For 11 films with (110) faces, the mean nearest-neighbour distance, density of states near the Fermi level and work function were calculated with rev-vdW-DF2 using CP2K 2026.2, and the results are given below.

```
crystal,crystal structure,film,mean nearest-neighbour distance (Å),DOS within 0.2 eV of the Fermi level (states/eV per atom),work function (eV)
TiAl2Ru3(110),–,"12 Å, Ti at the surface",2.56,0.655,5.0
WSiGe(110),I4mm,4.6 Å,2.53,0.873,4.8
InP(110),rock salt,3.9 Å,2.57,0.322,4.9
ScAg(110),–,"10 Å, Sc at the surface",2.88,1.105,3.8
AlRu(110),–,"12 Å, Al at the surface",2.56,0.886,5.0
ZrAl2Ru3(110),–,"12 Å, Zr at the surface",2.56,0.824,4.6
LiScAg2(110),–,"10 Å, Li at the surface",2.85,0.593,3.6
Ti2AlCu(110),Pmmm,9.2 Å,2.65,1.129,4.4
ScZnAg2(110),–,"10 Å, Zn at the surface",2.83,0.545,4.3
CaHg(110),CsCl type,10.5 Å,3.23,0.716,3.3
W(110),bcc,8.9 Å,2.68,0.709,5.1
```

The work function and the mean nearest-neighbour distance tend to move in opposite directions: a larger work function usually goes with a smaller mean nearest-neighbour distance. The tendency does not hold for W(110) and WSiGe(110). Although the work function of W(110) is larger (5.1 eV against 4.8 eV), its mean nearest-neighbour distance is larger (2.68 Å against 2.53 Å). Among these crystals, the work function is largest for W(110) (5.1 eV) and smallest for CaHg(110) (3.3 eV).